Films with (110) faces that contain platinum: surface energy and work function

The table below lists the surface energy and work function of 10 films with (110) faces that contain platinum, calculated with PBE in GPAW 26.7.0.

```
crystal	crystal structure	film	surface energy (J/m²)	work function (eV)
AuPt(110)	P4/mmm	6.0 Å	1.32	5.5
AlInPt(110)	half-Heusler	8.8 Å	0.91	4.3
Al2Pt(110)	antifluorite	8.4 Å	1.30	4.5
Cu3Pt(110)	Pmmm	8.7 Å	1.32	5.0
Pt(110)	fcc	9.8 Å	1.85	5.2
Pd3Pt2(110)	Immm	9.1 Å	1.40	5.4
Al2NiPt(110)	Pmmm	6.4 Å	1.26	4.7
ZnPt(110)	P4/mmm	12.2 Å	1.52	4.7
ZrPtSi(110)	half-Heusler	6.5 Å	1.98	3.9
HfPtSi(110)	half-Heusler	6.5 Å	2.06	4.1
```

In this set of crystals, the surface energy does not follow the work function in any clear way. The 3 crystals that contain aluminium have a mean surface energy of 1.16 J/m², while the others average 1.64 J/m². Among these crystals, the highest surface energy belongs to HfPtSi(110), at 2.06 J/m², and the lowest to AlInPt(110), at 0.91 J/m².